## Calculated mean nearest-neighbour distance and surface energy of films that contain iron

Calculated values of mean nearest-neighbour distance and surface energy are given below for 15 films that contain iron. All calculations used PET-OMat-S and were run in UPET 0.3.1.

| crystal | crystal structure | film | mean nearest-neighbour distance (Å) | surface energy (J/m²) |
|---|---|---|---|---|
| FeS2(001) | Pa-3 | 7.9 Å | 2.1683 | 1.0 |
| Fe3CoNi2(110) | Pmmm | 6.2 Å | 2.4859 | 2.1 |
| Fe2Ni(110) | I4/mmm | 8.6 Å | 2.4645 | 2.5 |
| CrFe2(10-10) | P-3m1 | 3.4 Å | 2.3156 | 2.8 |
| Fe3Ni(010) | Cmmm | 7.8 Å | 2.4420 | 2.3 |
| V2FeRu(110) | P4/mmm | 8.3 Å | 2.4355 | 2.3 |
| MnFePdSi(110) | F-43m | 8.2 Å | 2.4785 | 1.5 |
| Fe3Co2(010) | Fmmm | 3.9 Å | 2.3924 | 2.4 |
| FeNi2(001) | P2/m | 6.0 Å | 2.4707 | 2.2 |
| FeP(100) | Pnma | 5.1 Å | 2.2474 | 2.3 |
| FeRh(110) | CsCl type | 4.3 Å | 2.5367 | 1.9 |
| Fe2Ni3(001) | Immm | 6.3 Å | 2.4362 | 2.4 |
| Fe2CoCu(110) | Pmmm | 8.3 Å | 2.4507 | 2.0 |
| FeN(110) | zinc blende | 6.0 Å | 1.7662 | 1.4 |
| Fe5Co2(110) | C2/m | 7.7 Å | 2.4131 | 2.6 |

For this set of crystals, knowing the surface energy gives little guide to the mean nearest-neighbour distance.